**Crystals of space group P-4m2: calculated band gaps**

Calculations with G0W0@PBEsol in VASP were carried out for 7 crystals of space group P-4m2, and the resulting band gaps are collected below. Structures relaxed previously with LDA were used for these calculations. Mean atomic masses are given for reference and were obtained from the formulae, not from the calculations.

| crystal | band gap (eV) | mean atomic mass (u) |
|---|---|---|
| GaAlN2 | 4.6 | 31.18 |
| ScTaO4 | 4.0 | 48.32 |
| YTaO4 | 3.9 | 55.64 |
| TaAlO4 | 4.8 | 45.32 |
| LaTaO4 | 3.3 | 63.98 |
| Hf3SnO8 | 4.2 | 65.18 |
| AlBN2 | 4.6 | 16.45 |

At the ends of the range of the band gap stand TaAlO4 (4.8 eV) and LaTaO4 (3.3 eV). The band gap and the mean atomic mass tend to move in opposite directions, a larger band gap usually being accompanied by a lower mean atomic mass.

One departure from this is found for Hf3SnO8 compared with YTaO4. The band gap is larger for Hf3SnO8 (4.2 eV against 3.9 eV), but the mean atomic mass is higher (65.18 u against 55.64 u). If the table is divided, the 3 crystals that contain aluminium give a mean band gap of 4.7 eV, and the others give 3.9 eV.